The Poisson's ratio, Debye temperature, longitudinal speed of sound and elastic constant C33 of crystals of space group R-3m

My calculations with PET-OMat-S in UPET 0.3.1 gave the Poisson's ratio, Debye temperature, longitudinal speed of sound and elastic constant C33 of the 13 crystals of space group R-3m shown in the table.

```
crystal     Poisson's ratio  elastic Debye temperature (K)  longitudinal speed of sound (km/s)  C33 (GPa)
Li4Cr3NiO8           0.2960                          587.3                                6.84      182.7
ZnGeN2               0.3411                          488.4                                6.38      390.8
Ta5Al2C3             0.2471                          444.8                                5.58      329.4
AlNiCu2              0.3305                          391.3                                5.38      256.1
Sr3Mn2O8             0.3191                          368.3                                5.20      171.9
Nb7Fe6               0.3414                          347.1                                5.19      191.5
LiYS2                0.2614                          350.9                                5.10       71.5
Ce2AsN               0.2848                          309.6                                4.67      156.7
TaVGe2               0.3648                          277.7                                4.62      170.5
Sc4Te3               0.3037                          254.8                                4.28       85.9
CoPdSe2              0.3589                          242.2                                4.08      274.8
PbSnS2               0.2897                          231.4                                3.79       74.8
Bi2TeSe              0.3557                          142.8                                2.81       43.7
```

There is a rough trend in the table. The crystals with a higher longitudinal speed of sound usually also have a higher Debye temperature. I noticed at least one case that does not fit. With 5.19 km/s, the longitudinal speed of sound of Nb7Fe6 is higher than the 5.10 km/s of LiYS2, but the Debye temperature of Nb7Fe6 is lower, at 347.1 K against 350.9 K.